16 crystals that contain copper with their Fermi velocity and density of states near the Fermi level, calculated with r2SCAN+rVV10 in VASP. The structures used had been relaxed with PBE. Some of these crystals exist only on paper, and calculations of this kind cannot tell whether they can be made.

| crystal | structure | mean Fermi velocity (×10⁵ m/s) | DOS within 0.2 eV of the Fermi level (states/eV per atom) |
|---|---|---|---|
| TiCu | R-3m | 3.4 | 1.191 |
| CoNi2Cu | R3m | 3.1 | 0.985 |
| CoCu | NiAs type | 5.3 | 0.515 |
| CoCu2Pt | P2/m | 4.9 | 0.478 |
| NiCuPdSn | F-43m | 7.4 | 0.472 |
| Cu2NCl | P-4m2 | 3.6 | 0.439 |
| CuSbSe2 | R3m | 3.7 | 0.425 |
| AlNiCuAg | F-43m | 8.2 | 0.422 |
| AlNiCuAu | F-43m | 8.2 | 0.420 |
| NiCuSn2 | P-3m1 | 8.8 | 0.382 |
| CuAgSnBi | P3m1 | 8.7 | 0.373 |
| InCuO2 | P4mm | 5.0 | 0.356 |
| InCuAg | P3m1 | 11.5 | 0.255 |
| Al2Cu | CdI2 type | 10.8 | 0.219 |
| Cu2AgSn | Heusler | 12.7 | 0.213 |
| CaCuO2 | P4/mmm | 6.7 | 0.178 |

Fermi velocity is highest for Cu2AgSn (12.7 ×10⁵ m/s) and lowest for CoNi2Cu (3.1 ×10⁵ m/s). Mostly, a crystal with a higher Fermi velocity has a lower density of states near the Fermi level. For NiCuSn2 the Fermi velocity is higher than for CaCuO2 (8.8 ×10⁵ m/s, 6.7 ×10⁵ m/s), but the density of states near the Fermi level is higher (0.382 states/eV per atom, 0.178 states/eV per atom). Mean Fermi velocity: 10.3 ×10⁵ m/s for the 4 crystals that contain silver, 5.9 ×10⁵ m/s for the rest.